The following volume per atom and density of 8 crystals of three elements come from calculations I ran in VASP with LDA. The mean atomic mass column comes from the formula alone, not from the calculations.

```
crystal	mean atomic mass (u)	volume per atom (Å³)	density (g/cm³)
ZnSiN2 (R3m)	30	10.224	4.9
ScGa3C (Pm-3m)	53	15.511	5.7
CuScO2 (P4/mmm)	35	9.925	5.9
Zr3HfSe8 (P-43m)	90	22.715	6.6
Zr2Al3In3 (P-4m2)	76	18.877	6.7
Zr2AsN (P4/mmm)	68	15.806	7.1
Al3CoAu (P3m1)	67	14.720	7.6
PdPtSi2 (Cc)	89	14.541	10.2
```

Of all entries, Zr3HfSe8 shows the largest volume per atom (22.715 Å³) and CuScO2 the smallest (9.925 Å³). Where the mean atomic mass is higher, the volume per atom tends to be larger too. PdPtSi2 goes against this. Its mean atomic mass is higher than that of ScGa3C (89 u against 53 u), yet its volume per atom is smaller (14.541 Å³ against 15.511 Å³). With mean atomic mass values of 90 u and 89 u, Zr3HfSe8 and PdPtSi2 are almost equal in this respect, yet their volume per atom differs clearly: 22.715 Å³ against 14.541 Å³. Averaged over the 3 crystals that contain zirconium, the volume per atom is 19.133 Å³. For the rest it is 12.984 Å³.